## Computed mean nearest-neighbour distance and surface energy of films with (100) faces

Here are 12 films with (100) faces. For each one we give the mean nearest-neighbour distance and surface energy, calculated with PET-OMat-S in UPET.

| crystal | crystal structure | film | mean nearest-neighbour distance (Å) | surface energy (J/m²) |
|---|---|---|---|---|
| CaN2(100) | I4/mmm | 8.9 Å | 1.610 | 0.55 |
| VAlO4(100) | I-4m2 | 5.5 Å | 1.779 | 0.70 |
| Sr2ZrTiO6(100) | I4/m | 5.7 Å | 2.035 | 0.82 |
| ZrSO(100) | P4/nmm | 9.0 Å | 2.304 | 0.77 |
| CoIrGe2(100) | P2_1 | 14.2 Å | 2.390 | 1.32 |
| YNiSi3(100) | Cmmm | 7.8 Å | 2.417 | 1.46 |
| Ti2NiPtSi2(100) | Pmn2_1 | 3.7 Å | 2.430 | 2.15 |
| LaNiPtSi2(100) | I4mm | 6.3 Å | 2.492 | 1.22 |
| HfSi(100) | Pnma | 3.4 Å | 2.550 | 2.25 |
| Cu3SbTe4(100) | I-42m | 12.1 Å | 2.580 | 0.41 |
| SrBrF(100) | P4/nmm | 4.2 Å | 2.674 | 0.17 |
| TaGa3(100) | I4/mmm | 7.6 Å | 2.698 | 1.42 |

- Sort the crystals by the mean nearest-neighbour distance, and the surface energy shows no clear pattern.
- TaGa3(100) has the largest mean nearest-neighbour distance in the table, at 2.698 Å. CaN2(100) has the smallest mean nearest-neighbour distance, at 1.610 Å.
- Compare HfSi(100) with Cu3SbTe4(100). The mean nearest-neighbour distance is almost equal (2.550 Å and 2.580 Å). The surface energy is not: 2.25 J/m² for HfSi(100), 0.41 J/m² for Cu3SbTe4(100).